Values of estimated Vickers hardness and minimum direct gap calculated for crystals with the zinc-blende structure

Listed below are the estimated Vickers hardness and minimum direct gap of 6 crystals with the zinc-blende structure, as calculated with PBE+D3 using CP2K 2026.2.

```
crystal	estimated Vickers hardness (GPa)	minimum direct gap (eV)
SiC	29.45	4.6
BAs	19.25	3.3
GaN	15.45	1.6
GaP	7.77	1.6
GaAs	6.15	0.2
InP	4.61	0.5
```

In general, a larger minimum direct gap is accompanied by a higher estimated Vickers hardness. Counter to this tendency, the estimated Vickers hardness of InP (4.61 GPa) is lower than that of GaAs (6.15 GPa), even though the minimum direct gap of InP is larger (0.5 eV vs 0.2 eV). Averaged over the 3 crystals that contain gallium, the estimated Vickers hardness is 9.79 GPa. For the other crystals, the average is 17.77 GPa.